The density, density of states near the Fermi level and mean nearest-neighbour distance given here for 8 crystals that contain silicon are results of r2SCAN calculations run in VASP 6.6.1. Unlike the other columns, the mean atomic mass is not calculated but taken from the formula.

| crystal | density (g/cm³) | DOS within 0.2 eV of the Fermi level (states/eV per atom) | mean atomic mass (u) | mean nearest-neighbour distance (Å) |
|---|---|---|---|---|
| PtW2Si3 (Cm) | 12.6 | 0.43 | 107.8 | 2.5370 |
| Pd5IrSi2Ge (Amm2) | 10.7 | 0.35 | 94.8 | 2.4305 |
| NbMoSi2Ge2 (F222) | 7.2 | 0.42 | 65.0 | 2.5581 |
| Si2Ge5C3 (Cm) | 5.4 | 0.22 | 45.5 | 2.0318 |
| Nb2Si3C5 (R3m) | 4.6 | 0.20 | 33.0 | 1.9495 |
| CdSi2 (R-3m) | 4.6 | 0.30 | 56.2 | 2.5462 |
| Ba3Al2Si2 (Immm) | 3.9 | 0.40 | 74.6 | 2.9705 |
| NaSr2SiCl (P4mm) | 2.0 | 0.23 | 52.4 | 2.9885 |

The density of states near the Fermi level ranges from 0.20 states/eV per atom for Nb2Si3C5 to 0.43 states/eV per atom for PtW2Si3. Crystals with a higher mean atomic mass tend to have a higher density of states near the Fermi level. Pd5IrSi2Ge has a higher mean atomic mass than NbMoSi2Ge2, 94.8 u against 65.0 u. Its density of states near the Fermi level is nevertheless lower, 0.35 states/eV per atom against 0.42 states/eV per atom.